Table of minimum direct gaps for crystals that contain sulfur

This log entry collects the minimum direct gaps of 10 crystals that contain sulfur, calculated at the PBE level in SIESTA. No relaxation was part of these runs. The structures had already been relaxed with PBEsol. The mean atomic mass follows from the formula alone and is not an output of the runs.

```
crystal,mean atomic mass (u),minimum direct gap (eV)
SnSO (P2_13),55.6,0.339
CdHgS2 (R3m),94.3,0.433
Sn2SeS3 (Imm2),68.8,0.717
InAg6AuS4 (R-3),90.6,0.789
NaY2CuS4 (Cmcm),49.1,0.999
AgAuS (Fddd),112.3,1.254
MgCd3S4 (R3m),61.2,1.618
Cd3PbS4 (R3m),84.1,1.684
NbInS2O2 (P2_1),50.6,1.785
Rb8GeSnS8 (F-43m),62.9,2.095
```

For this set, mean atomic mass shows no obvious dependence on minimum direct gap. Looking down the minimum direct gap column, the values run from 0.339 eV for SnSO to 2.095 eV for Rb8GeSnS8.